# Calculated estimated Vickers hardness and Poisson's ratio for a set of crystals that contain aluminium

The table below gives the estimated Vickers hardness and Poisson's ratio of 11 crystals that contain aluminium, all calculated with PBEsol in GPAW.

| crystal | estimated Vickers hardness (GPa) | Poisson's ratio |
|---|---|---|
| AlInP2 (P-4m2) | 5.8 | 0.2878 |
| AlIn2Sb2P (Cm) | 4.1 | 0.2861 |
| Al3AsP2 (Cc) | 6.5 | 0.2750 |
| Al4Sb3P (P-43m) | 4.8 | 0.2746 |
| Al3SbAsP (P3m1) | 5.5 | 0.2727 |
| Al3Sb2As (Imm2) | 4.8 | 0.2721 |
| Al8SbAs7 (Pmm2) | 5.7 | 0.2703 |
| Al3GaSb4 (P-43m) | 4.5 | 0.2683 |
| GaAlSb2 (P3m1) | 4.4 | 0.2681 |
| GaAl3As4 (Pmm2) | 6.0 | 0.2663 |
| AlN (zinc blende) | 17.7 | 0.2566 |

AlInP2 has the highest Poisson's ratio in the table (0.2878). The lowest Poisson's ratio belongs to AlN (0.2566). Sorting by estimated Vickers hardness does not sort the Poisson's ratio in any recognizable way. Averaged over the 5 crystals that contain phosphorus, the Poisson's ratio is 0.2792, against 0.2670 for the rest.